Here are 19 point defects in crystals that contain indium with their distance to the site's neighbours, substitution energy and change in volume per atom. Every value comes from a PBEsol calculation run in VASP 6.6.1.

| crystal | crystal structure | defect | mean distance to neighbours (Å) | substitution energy (eV) | change in volume (%) |
|---|---|---|---|---|---|
| MgTiIn2N4 | P-6m2 | Ge-doped, cell of 32 atoms | 1.895 | −0.63 | −2.276 |
| Al3GaIn2N6 | Cm | Zn-doped, cell of 36 atoms | 2.033 | 1.15 | −1.473 |
| AlGa3In4N8 | P3m1 | Sn-doped, cell of 48 atoms | 2.074 | 0.25 | 0.286 |
| In3BiO6 | R3 | Mo-doped, cell of 30 atoms | 2.093 | 0.90 | −1.004 |
| YGa4InN6 | P3m1 | O-doped, cell of 36 atoms | 2.133 | −1.55 | 0.962 |
| AlInCu2O4 | R-3m | Cd-doped, cell of 32 atoms | 2.212 | 1.91 | −0.025 |
| In3TlN4 | P3m1 | Hg-doped, cell of 32 atoms | 2.273 | 3.21 | 0.604 |
| AlGaIn2O6 | P-6m2 | Pb-doped, cell of 30 atoms | 2.322 | 2.53 | 2.074 |
| Ga2InP3 | P3m1 | Zn-doped, cell of 24 atoms | 2.363 | 0.83 | −0.497 |
| In2S3 | P6_1 | Al-doped, cell of 30 atoms | 2.398 | −1.12 | −1.512 |
| AlInSbP | Pmm2 | Si-doped, cell of 32 atoms | 2.506 | 1.30 | 0.427 |
| GaIn2As3 | I-4m2 | S-doped, cell of 30 atoms | 2.574 | −0.01 | 0.292 |
| Al2InAsP2 | Imm2 | Sn-doped, cell of 30 atoms | 2.609 | 1.05 | 0.182 |
| InNi6As | P4/mmm | Hg-doped, cell of 32 atoms | 2.622 | 1.07 | 0.264 |
| In2Pt | antifluorite | Zn-doped, cell of 24 atoms | 2.717 | 0.43 | −1.300 |
| AlIn2Sb3 | P3m1 | Cd-doped, cell of 36 atoms | 2.755 | 0.36 | −0.445 |
| In4CuAg | I422 | Cd-doped, cell of 24 atoms | 2.900 | 0.42 | 1.429 |
| Nb3In | Pm-3n | Sn-doped, cell of 32 atoms | 2.930 | −0.79 | 0.005 |
| InAgSe2 | R-3m | Pb-doped, cell of 28 atoms | 2.976 | 0.09 | 1.202 |

In this set, the change in volume per atom does not follow the substitution energy in any obvious way.

Defect energies here describe neutral defects, where atoms are exchanged with the pure elements.